We used Quantum ESPRESSO with PBEsol to calculate the effective hole mass and minimum optical phonon frequency of 9 crystals of three elements. The table shows what came out.

```json
[
  {"crystal": "ScTaO4 (Cmmm)", "hole mass (mₑ)": 2.057, "min. optical phonon at Γ (cm⁻¹)": 55},
  {"crystal": "LiGaO2 (I4_1/amd)", "hole mass (mₑ)": 1.399, "min. optical phonon at Γ (cm⁻¹)": 173},
  {"crystal": "NaPt2S3 (R-3m)", "hole mass (mₑ)": 1.239, "min. optical phonon at Γ (cm⁻¹)": 65},
  {"crystal": "ZrCoP (half-Heusler)", "hole mass (mₑ)": 1.212, "min. optical phonon at Γ (cm⁻¹)": 265},
  {"crystal": "MgSc2O4 (R3m)", "hole mass (mₑ)": 1.014, "min. optical phonon at Γ (cm⁻¹)": 110},
  {"crystal": "Rb3Sb2Cl9 (P321)", "hole mass (mₑ)": 0.805, "min. optical phonon at Γ (cm⁻¹)": -32},
  {"crystal": "B2CS (I-42d)", "hole mass (mₑ)": 0.334, "min. optical phonon at Γ (cm⁻¹)": 388},
  {"crystal": "ZnPbS2 (Pmmn)", "hole mass (mₑ)": 0.295, "min. optical phonon at Γ (cm⁻¹)": -142},
  {"crystal": "CaP2C (R-3m)", "hole mass (mₑ)": 0.208, "min. optical phonon at Γ (cm⁻¹)": 134}
]
```

The largest effective hole mass we found belongs to ScTaO4, at 2.057 mₑ. The smallest belongs to CaP2C, at 0.208 mₑ. The effective hole mass and the minimum optical phonon frequency do not seem to be connected in any clear way here. The 3 crystals that contain oxygen have a mean effective hole mass of 1.490 mₑ, compared with 0.682 mₑ for the others. Some frequencies in the table are negative. That is the usual way of listing imaginary frequencies, and it tells us the structure is not stable in this form.